The table lists the outward shift of the neighbours, maximum gap near the Fermi level and maximum shift of a host atom of 9 gallium vacancies. All values were calculated with PBE in GPAW 26.7.0.

| crystal | crystal structure | defect | mean outward shift of neighbours (Å) | max. gap near the Fermi level (eV) | max. shift of a host atom (Å) |
|---|---|---|---|---|---|
| Ga2CS | P3m1 | Ga vacancy (3-fold site), +2% biaxial strain in the (0001) plane, cell of 35 atoms | 0.38 | 0.213 | 0.380 |
| GaTe | – | Ga vacancy (site 3 of 3), sheet, cell of 35 atoms | 0.25 | 1.049 | 0.560 |
| Ga2Cu2Se3S | C2 | Ga vacancy, cell of 31 atoms | -0.10 | 0.369 | 0.179 |
| GaInS3 | R32 | Ga vacancy, cell of 29 atoms | 0.01 | 0.436 | 0.095 |
| AlGa3S6 | Cm | Ga vacancy (site 3 of 3), cell of 29 atoms | -0.10 | 0.783 | 0.994 |
| AlGa7As8 | Cm | Ga vacancy (site 1 of 5), cell of 31 atoms | -0.18 | 0.236 | 0.234 |
| GaInS2 | – | Ga vacancy, sheet, cell of 35 atoms | -0.56 | 1.403 | 1.319 |
| AlGaCu2S4 | P-3m1 | Ga vacancy, cell of 31 atoms | 0.03 | 0.728 | 0.427 |
| Ga2TeSe | – | Ga vacancy (site 2 of 6), sheet, cell of 35 atoms | -0.15 | 1.103 | 1.121 |

The maximum shift of a host atom is largest for the Ga vacancy in GaInS2, with 1.319 Å. It is smallest for the Ga vacancy in GaInS3, with 0.095 Å. Where the maximum gap near the Fermi level is larger, the maximum shift of a host atom is mostly larger too. The Ga vacancy in GaInS3 and the Ga vacancy in Ga2CS do not fit the tendency. The maximum gap near the Fermi level is 0.436 eV for the Ga vacancy in GaInS3 and 0.213 eV for the Ga vacancy in Ga2CS. The maximum shift of a host atom is 0.095 Å for the Ga vacancy in GaInS3 and 0.380 Å for the Ga vacancy in Ga2CS, so the maximum shift of a host atom of the Ga vacancy in GaInS3 is smaller.